# Table of density of states near the Fermi level and maximum atomic spin moment: crystals of four elements

This table holds the density of states near the Fermi level and maximum atomic spin moment of 15 crystals of four elements, calculated with PBEsol in GPAW. I did not relax the structures with the method used for these numbers. They were relaxed with PBE first.

| crystal | structure | DOS within 0.2 eV of the Fermi level (states/eV per atom) | max. spin moment of an atom (μB) |
|---|---|---|---|
| GaNiPtRe | F-43m | 1.22 | 0.000 |
| LaTiFe4Si4 | C2/m | 0.95 | 0.120 |
| Al3CoPtRu | P4mm | 0.36 | 0.237 |
| Co3Pd3Si2Ge | P-6 | 0.94 | 0.639 |
| ZrTiCoSi2 | I-4m2 | 0.94 | 0.655 |
| Sr2HfRuO6 | I4/m | 0.28 | 1.384 |
| Sr2ZrFeO6 | Fm-3m | 0.36 | 1.696 |
| Mn2Al2GaSi | P4mm | 0.30 | 1.904 |
| FeCoNiPt | Pmmm | 0.75 | 2.875 |
| MnFeCo3Ni3 | P4mm | 1.08 | 2.923 |
| FeCu2SnS4 | I-42m | 0.38 | 3.013 |
| MnFeNiPt | Pmmm | 1.13 | 3.180 |
| MnFe4Ni3Pt2 | P4mm | 0.83 | 3.275 |
| Ba2NbFeO6 | Amm2 | 0.23 | 3.516 |
| MnCoCu3Pd3 | P-4m2 | 1.14 | 3.794 |

The density of states near the Fermi level and the maximum atomic spin moment do not appear to be related in any clear way here. Averaged over the 3 crystals that contain oxygen, the density of states near the Fermi level is 0.29 states/eV per atom. For the rest it is 0.83 states/eV per atom.